# Mean nearest-neighbour distance, density and lattice parameter c in crystals of space group P6_222

The mean nearest-neighbour distance, density and lattice parameter c of 6 crystals of space group P6_222 were calculated with WC, using SIESTA 5.4.2, and are collected in the table.

| crystal | mean nearest-neighbour distance (Å) | density (g/cm³) | c (Å) |
|---|---|---|---|
| SiO2 | 1.62 | 2.4 | 5.5618 |
| GeO2 | 1.76 | 3.5 | 5.9715 |
| TiO2 | 1.81 | 2.2 | 6.3010 |
| SnO2 | 1.96 | 3.7 | 6.6546 |
| MoSi2 | 2.56 | 6.3 | 6.5920 |
| WSi2 | 2.57 | 9.9 | 6.6234 |

Crystals with a higher density tend to have a larger mean nearest-neighbour distance. SiO2 and TiO2 depart from this tendency. SiO2 has the higher density (2.4 g/cm³ against 2.2 g/cm³), yet its mean nearest-neighbour distance (1.62 Å) is smaller than that of TiO2 (1.81 Å). The mean nearest-neighbour distance of WSi2, 2.57 Å, is the largest mean nearest-neighbour distance in the set. At the other end lies SiO2, with 1.62 Å. Along SiO2 1.62 Å, GeO2 1.76 Å, SnO2 1.96 Å, where one element descends its group in the periodic table, every step raises the mean nearest-neighbour distance.